We calculated the minimum direct gap, ionisation energy and electron affinity of 17 films with (010) faces using HSE06@PBE as implemented in GPAW 26.7.0. The table below collects the values. The structures used here had first been relaxed with r2SCAN.

\begin{tabular}{lrrrrr}
\hline
crystal & crystal structure & film & minimum direct gap (eV) & ionisation energy (eV) & electron affinity (eV) \\
\hline
Ge2TeSe(010) & Cm & 12.1 Å & 1.29 & 5.065 & 3.980 \\
Ga3As2P(010) & Imm2 & 11.8 Å & 2.00 & 5.364 & 3.772 \\
CaCl2(010) & Pnnm & 19.2 Å & 6.89 & 8.813 & 1.992 \\
GaIn2P3(010) & Imm2 & 12.1 Å & 1.79 & 5.456 & 3.666 \\
SiGe3(010) & Imm2 & 6.5 Å, H-capped & 1.53 & 4.802 & 3.305 \\
ZnBeHgTe3(010) & Cm & 4.3 Å & 2.70 & 5.796 & 3.092 \\
LaCO(010) & C2/m & 7.9 Å & 4.64 & 5.421 & 0.940 \\
SiGeO4(010) & Cmmm & 9.2 Å & 4.06 & 8.872 & 4.823 \\
InAlN2(010) & Cm & 6.6 Å & 2.18 & 6.112 & 3.935 \\
Sr3P4(010) & Fdd2 & 12.9 Å & 1.58 & 3.599 & 2.018 \\
BaSnS2(010) & P2\_1/c & 6.0 Å & 2.82 & 4.376 & 1.563 \\
Al3Ga2P5(010) & Cm & 7.7 Å & 2.34 & 6.091 & 3.961 \\
GaAlAs2(010) & Cm & 10.0 Å & 2.27 & 5.660 & 3.611 \\
MgZn2Se3(010) & Imm2 & 6.1 Å & 3.17 & 6.780 & 3.607 \\
TaNbO5(010) & P2\_1/m & 7.7 Å & 4.96 & 7.689 & 3.290 \\
GaAlN2(010) & Cm & 4.7 Å & 2.85 & 6.288 & 3.442 \\
KCSN(010) & Pbcm & 13.1 Å & 5.35 & 6.655 & 1.311 \\
\hline
\end{tabular}

Broadly, the crystals with the larger minimum direct gaps were also those with the higher ionisation energies. Not every pair followed this tendency. LaCO(010) had the larger minimum direct gap (4.64 eV against 2.18 eV for InAlN2(010)), yet its ionisation energy was lower: 5.421 eV against 6.112 eV. The mean minimum direct gap was 4.55 eV for the 3 crystals that contain oxygen and 2.77 eV for the remainder. Among these crystals, CaCl2(010) had the largest minimum direct gap, at 6.89 eV, and Ge2TeSe(010) the smallest, at 1.29 eV.